### Crystals of space group Cm that contain arsenic compared by volume per atom and lattice parameter b

The 8 crystals of space group Cm that contain arsenic in this table are compared by volume per atom and lattice parameter b. The calculations used vdW-DF-cx and were run in SIESTA.

```
crystal       volume per atom (Å³)  b (Å)
GaAlAs2                     23.558   4.05
Ga8Sb3As5                   25.732   4.18
Ga2In2Sb3As                 30.920   4.44
AlGa2SbAs2                  25.477   4.16
AlGa2As2P                   22.634   4.00
AlGa2InSb3As                29.468   4.36
GaInSbAs                    29.265   4.34
Al2Ga2Sb3As                 28.085   4.30
```

Every crystal occupies the same rank in volume per atom as in lattice parameter b.

Such calculations leave open whether all these crystals can be made. Several of them exist only on paper.